Values of work function and density of states near the Fermi level calculated for films with (11-20) faces that contain silicon

Listed below are the work function and density of states near the Fermi level of 11 films with (11-20) faces that contain silicon, as calculated with r2SCAN using the unnamed code.

```
crystal	crystal structure	film	work function (eV)	DOS within 0.2 eV of the Fermi level (states/eV per atom)
SiSn2C(11-20)	R3m	5.8 Å	4.7	0.507
NbSi2(11-20)	P6_422	4.0 Å	4.3	0.549
Si6GeC(11-20)	R3m	7.4 Å	5.1	0.191
CoNi2PdSi6Ge2(11-20)	–	8 Å, Pd at the surface	4.7	0.182
Si3Ge4C(11-20)	R3m	9.4 Å	4.8	0.188
MoSiC2(11-20)	P3m1	7.8 Å	4.6	0.444
SiSn2Pb(11-20)	R3m	6.7 Å	4.8	0.517
CoNi2IrSi6Ge2(11-20)	–	8 Å, Ir at the surface	5.0	0.345
CaSiGe(11-20)	R3m	5.9 Å	3.6	0.743
Si3C(11-20)	–	8 Å, Si at the surface	4.8	0.262
Ti2CoNi2Si4(11-20)	P3m1	5.8 Å	4.4	0.543
```

- Of the crystals listed, Si6GeC(11-20) has the largest work function (5.1 eV) and CaSiGe(11-20) the smallest work function (3.6 eV).
- In general, a larger work function is accompanied by a lower density of states near the Fermi level.
- One deviation from the trend is found when CoNi2IrSi6Ge2(11-20) is compared with CoNi2PdSi6Ge2(11-20): with a larger work function (5.0 eV against 4.7 eV), CoNi2IrSi6Ge2(11-20) nevertheless has a density of states near the Fermi level that is higher (0.345 states/eV per atom against 0.182 states/eV per atom).